# Change in volume per atom and distance to the site's neighbours in point defects in crystals that contain indium

The table lists the change in volume per atom and distance to the site's neighbours of 15 point defects in crystals that contain indium. All values were calculated with MACE-MPA-0 in MACE.

```
crystal    crystal structure                                         defect  change in volume (%)  mean distance to neighbours (Å)
GaInO3                   R3c                     Sn-doped, cell of 40 atoms                  0.50                             2.13
In5AsP4                I-4m2                                         10% Cd                  0.09                             2.62
Ga2InN3               P6_3mc                     Zn-doped, cell of 36 atoms                 −1.41                             2.04
AlGa2InP4              P-4m2                      N-doped, cell of 32 atoms                 −3.55                             2.06
ScAl2InN4                I-4  25% Cd, −1% biaxial strain in the (001) plane                  5.69                             2.21
ScGa2InO6                 R3                                        8.33% N                  1.06                             2.07
InAlN2                  R-3m                                       14.3% Sn                 −0.10                             2.25
Sc6InN7                 C2/m                      C-doped, cell of 28 atoms                  1.06                             2.29
Al2InP3                   Cm                     Sn-doped, cell of 36 atoms                 −0.22                             2.55
ScZnInO4                 R3m                     Sn-doped, cell of 28 atoms                  1.12                             2.05
InAgS2                 I-42d                     Mg-doped, cell of 32 atoms                 −0.34                             2.50
In4SbAs2P                R3m                     Si-doped, cell of 32 atoms                 −1.95                             2.56
AlInSbAs                Pmm2                                         25% Ge                  0.46                             2.58
ScAlInN3                P3m1                     Zr-doped, cell of 24 atoms                 −0.78                             2.28
In5Ni6Cu                Pmm2                                         20% Pb                  1.62                             2.64
```

In this table, the distance to the site's neighbours of In5Ni6Cu with 20% Pb is the largest, at 2.64 Å. That of Zn-doped Ga2InN3 is the smallest, at 2.04 Å. The distance to the site's neighbours and the change in volume per atom appear unrelated in this table. We can split the table in two. The 4 crystals that contain gallium average 2.08 Å in distance to the site's neighbours. The others average 2.41 Å.